### Calculated lattice parameter a and formation energy of crystals of space group I-42d

The table lists the lattice parameter a and formation energy of 10 crystals of space group I-42d, calculated with SevenNet-l3i5+D3(BJ) in SevenNet 0.13.0. The mean atomic mass is given for reference. It comes from the formula, not from the calculations.

| crystal | a (Å) | mean atomic mass (u) | formation energy (eV/atom) |
|---|---|---|---|
| MgCdTe2 | 6.4736 | 98.0 | -0.5856 |
| CdSnAs2 | 6.1329 | 95.2 | -0.0859 |
| SnSe2 | 5.8095 | 92.2 | -0.2993 |
| CdGeAs2 | 5.9860 | 83.7 | -0.0434 |
| ZnPbP2 | 5.7326 | 83.6 | 0.0818 |
| CdSiAs2 | 5.9253 | 72.6 | -0.0918 |
| CuInS2 | 5.4807 | 60.6 | -0.5459 |
| AgGaS2 | 5.7348 | 60.4 | -0.5762 |
| LiGaSe2 | 5.7951 | 58.7 | -0.9089 |
| AlAgS2 | 5.6912 | 49.7 | -0.8213 |

Crystals with a higher mean atomic mass mostly have a larger lattice parameter a as well. Compare ZnPbP2 and LiGaSe2. The mean atomic mass is 83.6 u for ZnPbP2 and 58.7 u for LiGaSe2, and the lattice parameter a is 5.7326 Å for ZnPbP2 and 5.7951 Å for LiGaSe2. The crystal with the higher mean atomic mass thus has the smaller lattice parameter a, against the tendency.